## Computed electron affinity and band gap, films with (100) faces that contain oxygen

The table lists electron affinity and band gap for 17 films with (100) faces that contain oxygen, calculated with PBEsol in VASP.

| crystal | crystal structure | film | electron affinity (eV) | band gap (eV) |
|---|---|---|---|---|
| VSnO4(100) | Cmmm | 13.0 Å | 6.326 | 0.2 |
| Al3GaO6(100) | – | 12 Å, Ga at the surface | 3.489 | 3.7 |
| La2AlGaO6(100) | I4/m | 8.1 Å | 2.967 | 3.2 |
| ZrTiO4(100) | Pmn2_1 | 3.9 Å | 3.394 | 4.2 |
| LaInO3(100) | Pnma | 11.9 Å | 3.550 | 2.2 |
| AlGaO3(100) | C2/m | 5.9 Å | 4.032 | 3.2 |
| Na3VO4(100) | I-42m | 5.0 Å | 1.745 | 2.8 |
| ZrHfO4(100) | Cmmm | 6.8 Å | 3.459 | 4.0 |
| TiO2(100) | P4_2/mnm | 6.9 Å | 5.660 | 2.1 |
| HfGeO4(100) | Cmmm | 13.0 Å | 6.810 | 1.1 |
| MgSiO3(100) | – | 10 Å, Si at the surface | 3.344 | 3.2 |
| Ca2PtO4(100) | Pbam | 8.6 Å | 3.795 | 0.3 |
| BaCO3(100) | C2/m | 10.1 Å | 1.401 | 3.9 |
| Sr2MgWO6(100) | I4/m | 11.1 Å | 3.589 | 1.9 |
| TaNO(100) | P2_1/c | 14.7 Å | 5.263 | 1.6 |
| ScGa2InO6(100) | – | 13 Å, Sc at the surface | 4.079 | 2.4 |
| Sr2ZrTiO6(100) | I4/m | 8.4 Å | 3.142 | 2.9 |

Crystals with a larger electron affinity mostly have a smaller band gap. Al3GaO6(100) and Na3VO4(100) run against this: Al3GaO6(100) has the larger electron affinity (3.489 eV against 1.745 eV), yet its band gap is larger, 3.7 eV against 2.8 eV. The mean band gap is 3.7 eV among the 3 crystals that contain zirconium and 2.3 eV among the rest. Of all entries, ZrTiO4(100) has the largest band gap at 4.2 eV, while VSnO4(100) has the smallest at 0.2 eV.